# Maximum atomic spin moment, degree of spin polarisation near the Fermi level and density of states near the Fermi level of crystals of space group Pmn2_1

The maximum atomic spin moment, degree of spin polarisation near the Fermi level and density of states near the Fermi level of 9 crystals of space group Pmn2_1 in this table come from PBEsol calculations in GPAW 26.7.0. The atomic mass column is taken from the chemical formula alone.

```
crystal  max. spin moment of an atom (μB)  degree of spin polarisation (%)  DOS within 0.2 eV of the Fermi level (states/eV per atom)  mean atomic mass (u)
MnFeB2                                1.7                             49.6                                                      0.551                    33
Mn2AlB                                2.0                              7.2                                                      0.810                    37
Mn2SiB                                1.7                             48.5                                                      0.545                    37
TiMnSi2                               0.9                             45.5                                                      0.553                    40
MnCrSi2                               1.0                             67.0                                                      0.738                    41
Mn2GeB                                1.8                             16.5                                                      0.705                    48
ZrMnSi2                               1.1                             48.2                                                      0.423                    51
HfMnSi2                               1.1                             51.4                                                      0.393                    72
Cr2SbAs                               2.3                             12.2                                                      0.582                    75
```

Where the maximum atomic spin moment is larger, the degree of spin polarisation near the Fermi level is usually lower. The trend fails for MnFeB2 against TiMnSi2. Maximum atomic spin moment: 1.7 μB and 0.9 μB. Degree of spin polarisation near the Fermi level: 49.6 % and 45.5 %. So MnFeB2 has the larger maximum atomic spin moment, yet its degree of spin polarisation near the Fermi level is higher. 5 crystals here contain silicon. Their degree of spin polarisation near the Fermi level averages 52.1 %, against 21.4 % for the others.